Point defects in crystals that contain lithium and their maximum gap near the Fermi level and defect formation energy

Below are 14 point defects in crystals that contain lithium with their maximum gap near the Fermi level and defect formation energy. The values come from calculations with PBEsol, run in VASP 6.6.1.

```
crystal,crystal structure,defect,max. gap near the Fermi level (eV),defect formation energy (eV)
RbLiSe,P4/nmm,"Li-on-Se antisite, cell of 24 atoms",0.89,5.43
LiInTe2,I-42d,"H interstitial, cell of 33 atoms",1.20,1.66
NaLiY2Se4,C2/m,"Y interstitial, cell of 33 atoms",1.42,-0.65
Li5TaO5,C2/m,"Ta interstitial, cell of 34 atoms",1.54,4.75
SrLi4Se2I2,P4/mmm,"I vacancy (8-fold site), cell of 35 atoms",1.60,3.72
Li2VAlO4,Pmmn,"Li vacancy, cell of 31 atoms",2.29,1.37
LiBO2,I-42d,"H interstitial, cell of 33 atoms",2.52,3.76
NaLiTaNbO6,R3,"Ta vacancy, cell of 39 atoms",2.82,17.13
Li6MgCl8,Fm-3m,"Cl vacancy (5-fold site), cell of 29 atoms",3.55,4.49
Li6BrClO2,P4/mmm,"Br-on-Cl antisite, cell of 40 atoms",4.40,0.45
LiAlO2,P4_12_12,"Li vacancy, cell of 31 atoms",4.60,5.36
Li2O,antifluorite,"Li vacancy, cell of 47 atoms",5.04,3.62
Cs2LiIrC6N6,Fm-3m,"Cs vacancy, cell of 31 atoms",5.50,5.26
Na4LiF5,R-3m,"Li-on-Na antisite (site 2 of 2), cell of 30 atoms",6.29,-0.32
```

The defect formation energy is highest for the Ta vacancy in NaLiTaNbO6 (17.13 eV) and lowest for the Y interstitial in NaLiY2Se4 (−0.65 eV). No clear tendency connects the defect formation energy with the maximum gap near the Fermi level in these crystals. The defects are neutral. Their energies are for atoms exchanged with the pure elements.